## Calculated mean nearest-neighbour distance and density for crystals that contain arsenic

The table lists mean nearest-neighbour distance and density for 9 crystals that contain arsenic, calculated with r2SCAN+SOC in the unnamed code. The mean atomic mass depends only on the formula of a crystal and is therefore not part of the calculated results.

| crystal | structure | mean nearest-neighbour distance (Å) | mean atomic mass (u) | density (g/cm³) |
|---|---|---|---|---|
| VMoGe3As | Cm | 2.6181 | 73.3 | 8.2 |
| ZrZn4As2N2 | P4/mmm | 2.2112 | 59.0 | 6.4 |
| AlIn3As3N | P3m1 | 2.4032 | 76.3 | 5.4 |
| In3SbAsP | P3m1 | 2.6328 | 95.4 | 5.3 |
| Ga3SbAsP | P3m1 | 2.4391 | 72.8 | 5.1 |
| B3SbAsP | P3m1 | 2.0403 | 43.3 | 5.0 |
| Sr3BiAs | Pm-3m | 3.1728 | 109.4 | 4.5 |
| Al5InAs6 | C222 | 2.4724 | 58.3 | 4.1 |
| Al3SbAsP | P3m1 | 2.4510 | 51.4 | 3.5 |

Of all the entries, Sr3BiAs reaches the largest mean nearest-neighbour distance and B3SbAsP the smallest, with 3.1728 Å and 2.0403 Å respectively. As a rule, though not without exceptions, the mean nearest-neighbour distance is larger for crystals whose mean atomic mass is higher. The tendency does not hold for AlIn3As3N and Al5InAs6. Although the mean atomic mass of AlIn3As3N is higher (76.3 u compared with 58.3 u), its mean nearest-neighbour distance of 2.4032 Å is smaller than the 2.4724 Å of Al5InAs6.